For 12 crystals of space group Pmn2_1, the density, band gap and mean nearest-neighbour distance were computed with PBE+D3(BJ) using the unnamed plane-wave code, and the results are collected in the following table. Mean atomic masses were derived from the formulas and are not outputs of the calculations.

| crystal | density (g/cm³) | mean atomic mass (u) | band gap (eV) | mean nearest-neighbour distance (Å) |
|---|---|---|---|---|
| CdS5 | 2.7 | 45.5 | 0.95 | 2.147 |
| CuSiO3 | 3.8 | 27.9 | 0.00 | 1.665 |
| CdSe5 | 4.4 | 84.5 | 0.43 | 2.422 |
| Nb2TeS3 | 5.5 | 68.3 | 0.00 | 2.513 |
| MgAu2SiS4 | 5.7 | 71.8 | 1.69 | 2.231 |
| SnO | 6.0 | 67.4 | 1.30 | 2.149 |
| Mo2TeS3 | 6.0 | 69.3 | 0.59 | 2.451 |
| HgSO4 | 6.2 | 49.4 | 1.44 | 1.620 |
| AgBiPCl | 6.9 | 95.8 | 0.68 | 2.553 |
| WMoSe3S | 7.9 | 91.5 | 0.77 | 2.467 |
| WMoTe4 | 8.9 | 131.7 | 0.00 | 2.738 |
| WTe2 | 9.8 | 146.3 | 0.00 | 2.746 |

The smallest mean nearest-neighbour distance was calculated for HgSO4, 1.620 Å, whereas WTe2 reaches the largest mean nearest-neighbour distance in the set, 2.746 Å. When the crystals are compared in pairs, the one with the larger mean nearest-neighbour distance usually also has the higher mean atomic mass. Compare Nb2TeS3 and CdSe5: the mean nearest-neighbour distance is larger for Nb2TeS3 (2.513 Å against 2.422 Å), whereas the mean atomic mass of Nb2TeS3 is lower (68.3 u against 84.5 u). This does not follow the tendency.